Computed with revPBE (SIESTA): work function and density of states near the Fermi level for 10 films that contain silicon. All structures had been relaxed with PBE before these runs.

```
crystal             crystal structure                     film  work function (eV)  DOS within 0.2 eV of the Fermi level (states/eV per atom)
ZrTaW2Si4(010)                      –  10 Å, Ta at the surface                3.72                                                        0.9
Ba2Sc2AlSi2Ge(010)                  –   8 Å, Al at the surface                2.42                                                        0.9
LaMn2Si2(101)                  I4/mmm                   11.3 Å                4.28                                                        0.8
Zr3RuW2Si3(010)                     –  12 Å, Si at the surface                3.41                                                        0.8
WSiGe(010)                       Pmmn                   12.1 Å                4.31                                                        0.6
TiVSi4(001)                      P2/c                    8.1 Å                3.86                                                        0.6
CoNiSi2(001)                     P2_1                    4.5 Å                4.50                                                        0.6
HfTiSi2(100)                   Pmn2_1                    5.6 Å                3.60                                                        0.5
Pd2SiGe(100)                   Pmn2_1                    3.5 Å                4.59                                                        0.4
CoNiIrSi6(100)                   I4mm                    7.7 Å                4.62                                                        0.3
```

A higher density of states near the Fermi level usually goes with a smaller work function. LaMn2Si2(101) and HfTiSi2(100) go against this: LaMn2Si2(101) has the higher density of states near the Fermi level (0.8 states/eV per atom vs 0.5 states/eV per atom), yet its work function is larger (4.28 eV vs 3.60 eV).